### Table of minimum direct gap, effective electron mass, formation energy and effective hole mass for crystals of space group R3

The table lists the calculated minimum direct gap, effective electron mass, formation energy and effective hole mass of 11 crystals of space group R3. All values were obtained with LDA in VASP.

| crystal | minimum direct gap (eV) | electron mass (mₑ) | formation energy (eV/atom) | hole mass (mₑ) |
|---|---|---|---|---|
| Al3GaO6 | 5.178 | 0.40 | −3.176 | 1.73 |
| MgZnSi2O6 | 5.000 | 0.41 | −2.885 | 2.10 |
| MgZnGe2O6 | 3.318 | 0.30 | −2.264 | 2.10 |
| Li2NbSbO6 | 3.103 | 0.81 | −2.456 | 1.91 |
| La2SnPbO6 | 2.732 | 1.68 | −2.721 | 2.00 |
| AlGaIn2O6 | 2.530 | 0.24 | −2.337 | 1.89 |
| Zr3Si3N8 | 2.418 | 1.14 | −1.446 | 1.42 |
| Mg6TeSe5 | 2.308 | 0.18 | −1.170 | 0.56 |
| NaLiTaVO6 | 2.229 | 2.35 | −2.780 | 2.62 |
| MgZnSn2O6 | 2.187 | 0.25 | −2.182 | 1.93 |
| Cd6TeSe5 | 0.431 | 0.05 | −0.499 | 0.14 |

In the table, the minimum direct gap of Al3GaO6 (5.178 eV) is the largest, and that of Cd6TeSe5 (0.431 eV) the smallest. The minimum direct gap and the formation energy tend to move in opposite directions: where the minimum direct gap is larger, the formation energy is mostly lower.

The tendency does not hold for MgZnGe2O6 compared with NaLiTaVO6. Although the minimum direct gap of MgZnGe2O6 is larger, at 3.318 eV against 2.229 eV, its formation energy of −2.264 eV/atom is higher than the −2.780 eV/atom of NaLiTaVO6. Likewise, Mg6TeSe5 has a larger minimum direct gap than MgZnSn2O6 (2.308 eV against 2.187 eV) and still shows a higher formation energy (−1.170 eV/atom against −2.182 eV/atom). Along MgZnSi2O6 5.000 eV, MgZnGe2O6 3.318 eV, MgZnSn2O6 2.187 eV, only one element changes, each time to the next heavier member of its group, and the minimum direct gap drops with every step.

These results do not establish that all listed crystals can be made, and some of them are known only on paper.